**Calculated maximum atomic spin moment and maximum gap near the Fermi level for point defects in crystals that contain boron**

Listed are 8 point defects in crystals that contain boron with their maximum atomic spin moment and maximum gap near the Fermi level, all calculated with LDA as implemented in CP2K. Before these calculations, all structures had been relaxed with PBEsol.

\begin{tabular}{lrrrr}
\hline
crystal & crystal structure & defect & max. spin moment of an atom (μB) & max. gap near the Fermi level (eV) \\
\hline
BN & – & Zn-doped, sheet, cell of 32 atoms & 0.22 & 3.89 \\
Al3GaB2N6 & Cm & Pb-doped, cell of 36 atoms & 0.34 & 1.91 \\
AlBN2 & C222 & C-doped, +3\% biaxial strain in the (110) plane, cell of 32 atoms & 0.35 & 1.79 \\
ScBO3 & R-3c & 12.5\% Sn & 0.58 & 2.46 \\
MgTiB2O6 & R-3 & B vacancy, cell of 39 atoms & 0.63 & 2.48 \\
B2SbAs & R3m & Sb vacancy, cell of 27 atoms & 0.71 & 0.96 \\
B3SbAsP & P3m1 & As vacancy, cell of 23 atoms & 0.77 & 0.44 \\
FeBO3 & R-3c & B-on-Fe antisite, cell of 40 atoms & 4.02 & 0.79 \\
\hline
\end{tabular}

Zn-doped BN has the largest maximum gap near the Fermi level in the table (3.89 eV), and the As vacancy in B3SbAsP has the smallest maximum gap near the Fermi level (0.44 eV). The maximum atomic spin moment tends to run against the maximum gap near the Fermi level: a larger maximum gap near the Fermi level usually comes with a smaller maximum atomic spin moment.

Compare the B vacancy in MgTiB2O6 with Pb-doped Al3GaB2N6: the maximum gap near the Fermi level is 2.48 eV against 1.91 eV, while the maximum atomic spin moment is 0.63 μB against 0.34 μB, so the maximum atomic spin moment of the B vacancy in MgTiB2O6 is larger despite its larger maximum gap near the Fermi level. The mean maximum gap near the Fermi level is 2.53 eV for the 3 crystals that contain nitrogen and 1.43 eV for all others.